### Computed elastic constant C33 and maximum zone-centre phonon frequency without LO shift for a set of crystals that contain bismuth

We begin with a table of 13 crystals that contain bismuth and their elastic constant C33 and maximum zone-centre phonon frequency without LO shift. The values come from calculations with PBE+D3(BJ), carried out in VASP.

```
crystal      structure  C33 (GPa)  max. phonon at Γ, no LO shift (cm⁻¹)
BiF5              I4/m     196.18                                   559
YBiS2O          P4/nmm      93.86                                   516
LiBiSO          P4/nmm      89.78                                   498
Al2BiAs          P-4m2      82.72                                   343
SnBi2Sb2Te7      P-3m1      56.16                                   164
BiSbTe3            R3m      51.88                                   159
BiPTe2S            R3m      48.96                                   279
BiAsTe2S           R3m      47.44                                   206
Bi2TeSeS           R3m      45.14                                   205
Bi2S3             R-3m      41.26                                   264
BiBrO           P4/nmm      27.52                                   452
BiSbI6            P312      17.05                                   151
BiI3             P-31m      16.68                                   137
```

There is a tendency in the table for the elastic constant C33 to be higher where the maximum zone-centre phonon frequency without LO shift is higher. BiBrO and SnBi2Sb2Te7 are one example that goes against this tendency. BiBrO has the higher maximum zone-centre phonon frequency without LO shift (452 cm⁻¹ against 164 cm⁻¹), but its elastic constant C33 is lower: 27.52 GPa against 56.16 GPa.